Computed minimum direct gaps for a set of crystals that contain selenium

For 9 crystals that contain selenium, the minimum direct gaps were calculated with PBE0, using PySCF 2.15.1, and are listed below. The structures used here come from a prior relaxation with PBE+D3(BJ). The calculations do not determine the mean atomic mass, which the formula gives.

| crystal | structure | mean atomic mass (u) | minimum direct gap (eV) |
|---|---|---|---|
| WMoSe4 | P-6m2 | 99.3 | 2.6 |
| GaSe | P-6m2 | 74.3 | 2.2 |
| SiSe2 | Ibam | 62.0 | 3.3 |
| ZnSe | P4/nmm | 72.2 | 3.0 |
| W2Se3S | P3m1 | 106.1 | 2.5 |
| ZnSe | zinc blende | 72.2 | 2.8 |
| InSe | P6_3/mmc | 96.9 | 1.7 |
| InSe | C2/m | 96.9 | 2.3 |
| ZrSnSeS3 | P3m1 | 64.2 | 2.7 |

The minimum direct gap is largest for SiSe2, at 3.3 eV, and smallest for InSe (P6_3/mmc), at 1.7 eV. Crystals with a higher mean atomic mass tend to have a smaller minimum direct gap.

WMoSe4 and GaSe depart from this tendency. The mean atomic mass of WMoSe4 is higher (99.3 u against 74.3 u), but its minimum direct gap is larger (2.6 eV against 2.2 eV). W2Se3S and InSe (P6_3/mmc) form another exception. Of the two, W2Se3S has the higher mean atomic mass, 106.1 u against 96.9 u, but its minimum direct gap of 2.5 eV is larger than the 1.7 eV of InSe (P6_3/mmc).